In this section we look at 14 crystals of space group R3m, whose density of states near the Fermi level and volume per atom were calculated with WC in SIESTA and are given in the table below.

| crystal | DOS within 0.2 eV of the Fermi level (states/eV per atom) | volume per atom (Å³) |
|---|---|---|
| HfVCN | 0.45 | 10.4 |
| NbMoCN | 0.39 | 10.7 |
| Zr2TaNb2N5 | 0.42 | 11.1 |
| CdCuO2 | 0.76 | 13.5 |
| ZrRuSiN | 0.81 | 14.1 |
| ZrTaSiN | 0.38 | 14.5 |
| Si3C | 0.22 | 14.5 |
| Si2GeC | 0.22 | 15.0 |
| GaCuSeO | 0.42 | 16.4 |
| InBAsP | 0.32 | 18.1 |
| SiGe6Sn | 0.03 | 24.5 |
| Ge9Pb | 0.09 | 25.2 |
| Ga3BSb4 | 0.04 | 26.3 |
| LuScBiSb | 0.18 | 26.8 |

Of the crystals in the table, LuScBiSb has the largest volume per atom, 26.8 Å³, and HfVCN the smallest, 10.4 Å³. On the whole, crystals with a larger volume per atom tend to have a lower density of states near the Fermi level, although the trend is not without exceptions. The tendency does not hold for ZrRuSiN and NbMoCN. With a larger volume per atom (14.1 Å³ against 10.7 Å³), ZrRuSiN still has a higher density of states near the Fermi level (0.81 states/eV per atom against 0.39 states/eV per atom). Another case of this kind is LuScBiSb set beside SiGe6Sn: the volume per atom of LuScBiSb is larger (26.8 Å³ versus 24.5 Å³), whereas its density of states near the Fermi level is higher, 0.18 states/eV per atom against 0.03 states/eV per atom for SiGe6Sn. If we separate out the 5 crystals that contain nitrogen, their mean volume per atom comes to 12.2 Å³, compared with 20.0 Å³ for the others.